**Calculated band gap, formation energy, density and mean nearest-neighbour distance of crystals of space group Cm that contain oxygen**

Below are 16 crystals of space group Cm that contain oxygen with their band gap, formation energy, density and mean nearest-neighbour distance. All values were calculated with PBE in Quantum ESPRESSO.

\begin{tabular}{lrrrr}
\hline
crystal & band gap (eV) & formation energy (eV/atom) & density (g/cm³) & mean nearest-neighbour distance (Å) \\
\hline
Zr2HfGeO8 & 3.416 & -2.912 & 5.72 & 1.99 \\
Hf3GeO8 & 3.010 & -2.910 & 7.40 & 1.95 \\
Hf2Si2SO7 & 3.453 & -2.788 & 6.13 & 1.76 \\
ZrTa2CdO8 & 3.262 & -2.621 & 7.13 & 1.97 \\
HfNb2GeO8 & 1.472 & -2.543 & 5.45 & 1.94 \\
ZrTiPb2O6 & 2.866 & -2.362 & 7.60 & 2.02 \\
HfW2SnO10 & 0.742 & -2.190 & 7.02 & 1.90 \\
Al3In2CuO8 & 0.000 & -2.096 & 5.23 & 1.90 \\
CdSiO3 & 0.000 & -1.780 & 4.98 & 1.81 \\
Mg2CuGeO4 & 0.000 & -1.639 & 4.83 & 2.03 \\
Zn3Al2GaTl3O12 & 0.679 & -1.517 & 7.18 & 1.99 \\
MnFeP2O6 & 0.000 & -1.436 & 2.87 & 1.66 \\
ZnGeSn2O4 & 1.309 & -1.162 & 5.34 & 2.06 \\
MgCd2Co3O6 & 0.000 & -1.040 & 5.40 & 2.00 \\
Cd2CuGeO4 & 0.000 & -0.833 & 6.03 & 2.00 \\
KAgN2O4 & 2.174 & -0.553 & 2.60 & 1.56 \\
\hline
\end{tabular}

- The mean band gap is 3.181 eV for the 3 crystals that contain zirconium and 0.988 eV for all the others.
- Broadly, the higher the formation energy, the smaller the band gap, though the rule is not strict.
- There are exceptions, such as KAgN2O4 compared with Al3In2CuO8. The formation energy is higher for KAgN2O4, at -0.553 eV/atom rather than -2.096 eV/atom, and yet the band gap is larger, at 2.174 eV rather than 0.000 eV.